## Band gap, electron affinity and ionisation energy for a set of films with (11-20) faces

The table below lists 12 films with (11-20) faces with their band gap, electron affinity and ionisation energy, all calculated with PBE in CP2K 2026.2. We took structures that had already been relaxed with PBEsol.

```
crystal              crystal structure                    film  band gap (eV)  electron affinity (eV)  ionisation energy (eV)
AlAgS2(11-20)                     P3m1                  15.7 Å          1.587                     4.3                     5.9
Mg3Zn5Ge2O10(11-20)                  –  8 Å, Ge at the surface          2.240                     3.5                     5.7
SrPbF4(11-20)                     R-3m                   6.2 Å          4.404                     1.2                     5.6
InBP2(11-20)                       R3m                   7.3 Å          0.610                     4.4                     5.1
InBAs2(11-20)                     P3m1                   3.8 Å          0.920                     4.1                     5.0
In2SbP(11-20)                     P3m1                   6.6 Å          0.673                     4.3                     5.0
In3SbAsP(11-20)                   P3m1                   6.5 Å          0.416                     4.5                     4.9
ScAlGaN3(11-20)                   P3m1                   6.4 Å          1.947                     2.7                     4.6
Si3Ge(11-20)                       R3m        11.6 Å, H-capped          1.067                     3.5                     4.6
Mg3ZnO4(11-20)                    R-3m                   4.5 Å          0.604                     3.7                     4.3
SiGe(11-20)                       P3m1         7.9 Å, H-capped          1.246                     3.1                     4.3
SrCa3O4(11-20)                    R-3m                   5.2 Å          1.374                     1.7                     3.1
```

- On the whole, the band gap goes down as the electron affinity goes up: where the electron affinity is larger, the band gap is mostly smaller.
- For AlAgS2(11-20) against Si3Ge(11-20) it works the other way: the larger electron affinity belongs to AlAgS2(11-20) (4.3 eV against 3.5 eV), but the band gap of AlAgS2(11-20) is larger (1.587 eV against 1.067 eV).
- For the electron affinity, the range runs from 1.2 eV for SrPbF4(11-20) up to 4.5 eV for In3SbAsP(11-20).